### Computed heat capacity at 300 K, elastic constant C33 and linear thermal expansion coefficient at 300 K across crystals that contain lead

Here we present heat capacity at 300 K, elastic constant C33 and linear thermal expansion coefficient at 300 K for 10 crystals that contain lead, all calculated with PET-OMAD-S in UPET.

| crystal | structure | isobaric heat capacity at 300 K (J/(K·mol of atoms)) | C33 (GPa) | linear thermal expansion at 300 K (×10⁻⁶/K) |
|---|---|---|---|---|
| SnPbTe2 | R-3m | 26.8 | 52 | 32.4 |
| SnPbSeS | R3m | 25.6 | 67 | 23.4 |
| GePbTeSe | R3m | 25.6 | 56 | 23.7 |
| CaPbTe2 | P4/mmm | 25.1 | 104 | 17.0 |
| CdPb2S3 | P-3m1 | 25.0 | 86 | 19.7 |
| MgPbTeSe | R3m | 25.0 | 75 | 18.3 |
| MoPbO4 | I4_1/a | 20.3 | 89 | 16.3 |
| Ta2PbO6 | P-31m | 19.6 | 91 | 7.5 |
| PbSb2O6 | P-31m | 19.4 | 98 | 6.9 |
| PbAs2O6 | P-31m | 18.4 | 138 | 7.7 |

Among these crystals, PbAs2O6 has the highest elastic constant C33 (138 GPa) and SnPbTe2 the lowest (52 GPa). Crystals with a higher elastic constant C33 tend to have a smaller linear thermal expansion coefficient at 300 K. Compare CaPbTe2 and Ta2PbO6: the elastic constant C33 is higher for CaPbTe2 (104 GPa against 91 GPa), while the linear thermal expansion coefficient at 300 K of CaPbTe2 is larger (17.0 ×10⁻⁶/K against 7.5 ×10⁻⁶/K). Likewise, PbAs2O6 combines a higher elastic constant C33 than PbSb2O6 (138 GPa compared with 98 GPa) with a linear thermal expansion coefficient at 300 K that is larger (7.7 ×10⁻⁶/K compared with 6.9 ×10⁻⁶/K). The mean elastic constant C33 comes to 104 GPa across the 4 crystals that contain oxygen, and to 73 GPa across the others.